# Table of aluminium-doped crystals with change in volume per atom and distance to the site's neighbours

The table below lists the change in volume per atom and distance to the site's neighbours of 11 aluminium-doped crystals, all calculated with r2SCAN+SOC in the unnamed code.

```
crystal     crystal structure                      defect  change in volume (%)  mean distance to neighbours (Å)
ZnCu2GeSe4              I-42m  Al-doped, cell of 32 atoms                  0.97                            2.415
Li4Ag2PbBi                R3m  Al-doped, cell of 32 atoms                  1.16                            2.859
Nb                        bcc  Al-doped, cell of 32 atoms                 -0.61                            2.862
PtS                  P4_2/mmc  Al-doped, cell of 32 atoms                  0.00                            2.415
MgZn3O4                    Pm  Al-doped, cell of 32 atoms                  0.06                            1.794
NbN                 NiAs type  Al-doped, cell of 36 atoms                 -0.77                            2.163
SiGe4Sn                  P3m1  Al-doped, cell of 24 atoms                  0.43                            2.476
TaC                 rock salt  Al-doped, cell of 32 atoms                 -0.76                            2.176
InS                      Pnnm  Al-doped, cell of 32 atoms                 -8.80                            2.707
W2B                    I4/mcm  Al-doped, cell of 24 atoms                  2.93                            2.461
Si7C                     Pmm2  Al-doped, cell of 32 atoms                  4.32                            2.433
```

The change in volume per atom ranges from -8.80 % for Al-doped InS up to 4.32 % for Al-doped Si7C. In this table I can't see any clear relation between change in volume per atom and distance to the site's neighbours.